Crystals that contain germanium: formation energy and band gap

Below are r2SCAN+D3(BJ) results for 10 crystals that contain germanium. The calculations were run in VASP and give the formation energy and band gap of each crystal.

| crystal | structure | formation energy (eV/atom) | band gap (eV) |
|---|---|---|---|
| Si3GeC2O4 | C2 | −1.522 | 2.9 |
| GeS2 | P3_121 | −0.382 | 2.2 |
| GeS2 | CdI2 type | −0.352 | 1.0 |
| GeSeS | P2/m | −0.251 | 0.2 |
| Si5Ge2C5 | Cm | 0.546 | 0.0 |
| Ge7C | Amm2 | 0.328 | 0.0 |
| GeC | WC type | 1.621 | 0.0 |
| Ge11C | P3m1 | 0.232 | 0.0 |
| Ge7Sn | Amm2 | 0.037 | 0.0 |
| Ga2GePbTe2 | C2/m | −0.164 | 0.0 |

There is an inverse tendency between formation energy and band gap. Crystals with a higher formation energy mostly show a smaller band gap.